We calculated the mean nearest-neighbour distance, surface energy, work function and density of states near the Fermi level of 7 films that contain titanium with LDA, using CP2K, and collect the results here.

| crystal | crystal structure | film | mean nearest-neighbour distance (Å) | surface energy (J/m²) | work function (eV) | DOS within 0.2 eV of the Fermi level (states/eV per atom) |
|---|---|---|---|---|---|---|
| TiAg(110) | P4/nmm | 8.1 Å | 2.7464 | 2.0 | 4.236 | 1.132 |
| TiAl4(100) | C2/m | 10.9 Å | 2.6752 | 1.6 | 4.518 | 0.509 |
| TiMo(010) | Cmmm | 11.6 Å | 2.6056 | 2.6 | 5.059 | 1.135 |
| TiSi(010) | Cmmm | 12.4 Å | 2.5963 | 1.5 | 3.833 | 0.666 |
| TiAl2Cu(100) | Pmn2_1 | 8.2 Å | 2.5471 | 1.9 | 4.496 | 0.707 |
| TiSiGe(001) | C2/c | 6.5 Å | 2.5454 | 2.1 | 4.075 | 0.955 |
| TiNiSi2(100) | Pmn2_1 | 9.5 Å | 2.3547 | 1.8 | 4.476 | 0.470 |

In this table, TiMo(010) has the highest surface energy, at 2.6 J/m², and TiSi(010) the lowest, at 1.5 J/m². There is a tendency for the density of states near the Fermi level and the surface energy to rise together, so a higher density of states near the Fermi level usually comes with a higher surface energy. Compare TiSi(010) and TiNiSi2(100). The density of states near the Fermi level is higher for TiSi(010) (0.666 states/eV per atom against 0.470 states/eV per atom), but the surface energy of TiSi(010) is lower (1.5 J/m² against 1.8 J/m²), contrary to the trend.